For this report, 15 crystals of space group C2/m were studied. Their transverse speed of sound, Poisson's ratio and formation energy, as calculated with PBE in the unnamed code, are shown in the table.

```
crystal,transverse speed of sound (km/s),Poisson's ratio,formation energy (eV/atom)
Cs2LaYZn2Te6,1.24,0.301,-1.143
InCu7O4,1.18,0.451,-0.412
AlInO3,3.54,0.301,-2.238
AlGa6N7,4.66,0.223,-0.129
Ba2LaSbO6,2.41,0.355,-2.590
Sc4AlGaN6,5.19,0.246,-1.412
Li2TiCoO4,3.82,0.277,-2.104
YSc4AlN6,5.45,0.213,-1.631
V2Mn2O7,2.99,0.345,-2.089
Sc4AlInN6,5.06,0.232,-1.333
Si5Ge,4.62,0.211,0.008
NbVW2,2.32,0.362,-0.041
InAu7O4,0.70,0.460,-0.022
YSc4N5,5.54,0.196,-1.822
Mg4Zn3O7,4.26,0.261,-2.084
```

No clear tendency links the transverse speed of sound to the formation energy in these results. The highest formation energy is found for Si5Ge and the lowest for Ba2LaSbO6, with values of 0.008 eV/atom and -2.590 eV/atom.

It should be kept in mind that these calculations cannot tell whether every one of these crystals can be made. Some of them exist only on paper.